**Crystals of space group C2/m: bulk modulus, volume per atom, Young's modulus and minimum optical phonon frequency**

Listed below are 8 crystals of space group C2/m with their bulk modulus, volume per atom, Young's modulus and minimum optical phonon frequency, as calculated with PBE in the unnamed code.

```
crystal     bulk modulus (GPa)  volume per atom (Å³)  Young's modulus (GPa)  min. optical phonon at Γ (cm⁻¹)
Ca4NbAsS8                   52                  23.6                  62.73                             -216
Ca4NbBiS8                   43                  25.6                  46.00                             -212
YSc4AlN6                   189                  11.6                 325.84                              -55
Na3WMo2O6                  149                  10.7                 224.50                               17
MnGa2FeF10                  88                  13.5                  88.67                               37
Ba2SiN2Cl2                  32                  26.8                  33.52                               69
K2MgFeF6                    53                  14.1                  68.63                               86
Sc5In2N7                   186                  11.9                 298.44                              109
```

A larger volume per atom mostly went together with a lower Young's modulus. Not every crystal followed this tendency. YSc4AlN6, with a volume per atom of 11.6 Å³, had a larger volume per atom than Na3WMo2O6 (10.7 Å³), yet its Young's modulus of 325.84 GPa was higher than the 224.50 GPa of Na3WMo2O6. The volume per atom ranged from 10.7 Å³ for Na3WMo2O6 to 26.8 Å³ for Ba2SiN2Cl2.

A negative entry among the tabulated phonon frequencies marked an imaginary mode and meant that the structure was not stable in this form.